For each of 14 point defects in crystals that contain cobalt, the table gives change in volume per atom, distance to the site's neighbours, density of states near the Fermi level and maximum atomic spin moment. These are PBEsol results obtained with the unnamed code.

<table>
<tr><th>crystal</th><th>crystal structure</th><th>defect</th><th>change in volume (%)</th><th>mean distance to neighbours (Å)</th><th>DOS within 0.4 eV of the Fermi level (states/eV per atom)</th><th>max. spin moment of an atom (μB)</th></tr>
<tr><td>MnGaCo2</td><td>Heusler</td><td>Sn-doped, cell of 32 atoms</td><td>1.89</td><td>2.517</td><td>0.669</td><td>2.74</td></tr>
<tr><td>CoCu4</td><td>C2/m</td><td>8.33% Ni</td><td>−0.61</td><td>2.496</td><td>0.766</td><td>1.46</td></tr>
<tr><td>ThCo2Si2</td><td>I4/mmm</td><td>Al-doped, cell of 25 atoms</td><td>0.74</td><td>2.408</td><td>0.778</td><td>0.43</td></tr>
<tr><td>MnFe2Co</td><td>P4mm</td><td>25% Ti</td><td>1.93</td><td>2.470</td><td>0.829</td><td>2.58</td></tr>
<tr><td>Co4Cu3</td><td>P3m1</td><td>16.7% Ni</td><td>−0.61</td><td>2.471</td><td>0.864</td><td>1.66</td></tr>
<tr><td>Fe8Co3Ni</td><td>Pm-3m</td><td>Ge-doped, cell of 24 atoms</td><td>0.25</td><td>2.367</td><td>0.887</td><td>2.68</td></tr>
<tr><td>Fe4CoNiPt2</td><td>Cm</td><td>25% Ag</td><td>0.46</td><td>2.640</td><td>0.887</td><td>2.78</td></tr>
<tr><td>Co3Mo</td><td>P6_3/mmc</td><td>25% W</td><td>0.16</td><td>2.518</td><td>0.889</td><td>0.32</td></tr>
<tr><td>CoCuPt2</td><td>Pmmm</td><td>6.25% Pd</td><td>−0.12</td><td>2.649</td><td>0.950</td><td>2.01</td></tr>
<tr><td>FeCo2Ge</td><td>Heusler</td><td>12.5% Ni</td><td>−0.44</td><td>2.498</td><td>0.959</td><td>2.85</td></tr>
<tr><td>FeCo2NiB2</td><td>Cm</td><td>Cr-doped, cell of 36 atoms</td><td>0.06</td><td>2.448</td><td>1.030</td><td>1.87</td></tr>
<tr><td>Co2NiPt</td><td>Pmmm</td><td>12.5% Zn</td><td>−0.63</td><td>2.574</td><td>1.161</td><td>1.76</td></tr>
<tr><td>MnCo7</td><td>R-3m</td><td>Al-doped, cell of 32 atoms</td><td>0.35</td><td>2.422</td><td>1.297</td><td>2.68</td></tr>
<tr><td>Co3Si</td><td>P6_3/mmc</td><td>Ga-doped, cell of 24 atoms</td><td>2.93</td><td>2.475</td><td>1.364</td><td>1.05</td></tr>
</table>

The density of states near the Fermi level of Ga-doped Co3Si, 1.364 states/eV per atom, is the highest in the table. That of Sn-doped MnGaCo2, 0.669 states/eV per atom, is the lowest. No clear connection between density of states near the Fermi level and change in volume per atom is apparent here.